### Mean nearest-neighbour distance and ionisation energy of sheets that contain bismuth

Here are 13 sheets that contain bismuth, each with its mean nearest-neighbour distance and ionisation energy. The numbers come from calculations with PBEsol, run in GPAW 26.7.0.

```
crystal	mean nearest-neighbour distance (Å)	ionisation energy (eV)
NbSn2BiO6	2.0611	5.6
YBiCl2O2	2.5006	6.9
Bi4Sb2S9	2.7102	6.0
NaBiCl4	2.7102	7.5
BiSbSeS2	2.7468	6.0
Bi4Sb2Te4S5	2.7742	5.4
Bi3Sb3Te2Se3S4	2.7789	5.6
BiSb5Se9	2.8145	5.5
Bi4Sb2Te6S3	2.8813	5.3
Bi2Sb2Te5Se	2.9652	5.2
Bi2Te2S	2.9934	5.4
GeBi2Te4	2.9985	5.1
BiSb3Te6	3.0018	5.1
```

As a rule, the ionisation energy is lower where the mean nearest-neighbour distance is larger. NaBiCl4 and NbSn2BiO6 go against this tendency. NaBiCl4 has the larger mean nearest-neighbour distance, 2.7102 Å against 2.0611 Å. Yet its ionisation energy is higher, 7.5 eV against 5.6 eV.